**Substitution energy, change in volume per atom and distance to the site's neighbours of rhenium-doped crystals**

This table summarises the substitution energy, change in volume per atom and distance to the site's neighbours of 8 rhenium-doped crystals. The values are not measured but were calculated with PET-OMat-S in UPET.

\begin{tabular}{lrrrrr}
\hline
crystal & crystal structure & defect & substitution energy (eV) & change in volume (\%) & mean distance to neighbours (Å) \\
\hline
SiO2 & P4\_2/mnm & Re-doped, cell of 48 atoms & 6.01 & 2.719 & 1.9676 \\
Ge & diamond & Re-doped, cell of 32 atoms & 3.19 & -0.088 & 2.4313 \\
Cu2ZnSnS4 & I-4 & Re-doped, cell of 32 atoms & 2.95 & 2.603 & 2.2593 \\
Au5Sn & R32 & Re-doped, cell of 24 atoms & 2.82 & -2.014 & 2.8973 \\
FeNi3 & Cu3Au type & Re-doped, cell of 32 atoms & 0.83 & 1.225 & 2.5332 \\
Mn3Al10 & P6\_3/mmc & Re-doped, cell of 26 atoms & 0.16 & 1.895 & 2.6618 \\
WSiGe & Pmmn & Re-doped, cell of 24 atoms & 0.07 & -0.334 & 2.6940 \\
Ta & bcc & Re-doped, cell of 32 atoms & -0.93 & -0.663 & 2.8025 \\
\hline
\end{tabular}

Crystals with a higher substitution energy tend, on the whole, to have a smaller distance to the site's neighbours. Re-doped Au5Sn departs from this tendency. Its substitution energy is higher than that of Re-doped Mn3Al10 (2.82 eV against 0.16 eV), yet its distance to the site's neighbours is larger (2.8973 Å against 2.6618 Å). The substitution energy is highest for Re-doped SiO2, at 6.01 eV, and lowest for Re-doped Ta, at -0.93 eV.

All defects are taken to be neutral. Their energies are given for atoms exchanged with the pure elements.